# Comparison of crystals that contain indium by minimum direct gap, formation energy and volume per atom

The minimum direct gap, formation energy and volume per atom of 7 crystals that contain indium follow, all computed in VASP 6.6.1 with PBEsol.

```
crystal           minimum direct gap (eV)  formation energy (eV/atom)  volume per atom (Å³)
In5CuTe8 (C2)                       0.149                     -0.2572                33.277
GaIn4N5 (R-3m)                      0.294                      0.1069                11.938
InB5As6 (Cm)                        0.939                      0.1279                15.621
Al3InAs4 (Amm2)                     1.111                     -0.3605                24.140
Y2Al2In3N7 (R3m)                    1.598                     -0.7205                11.869
Sc4In3N7 (Cm)                       1.712                     -1.0866                11.811
Al5InN6 (R3)                        2.905                     -1.2383                11.198
```

As a rule, where the volume per atom is larger, the minimum direct gap is smaller. Not every pair follows the rule. The volume per atom of Al3InAs4 is larger than that of GaIn4N5, 24.140 Å³ against 11.938 Å³, yet its minimum direct gap, 1.111 eV, is larger than that of GaIn4N5, 0.294 eV. The minimum direct gap of GaIn4N5, 0.294 eV, differs clearly from that of Y2Al2In3N7, 1.598 eV, although their volumes per atom are close (11.938 Å³ and 11.869 Å³). At the top in volume per atom stands In5CuTe8 with 33.277 Å³, at the bottom Al5InN6 with 11.198 Å³. Splitting the table gives a mean volume per atom of 11.704 Å³ for the 4 crystals that contain nitrogen and 24.346 Å³ for the rest.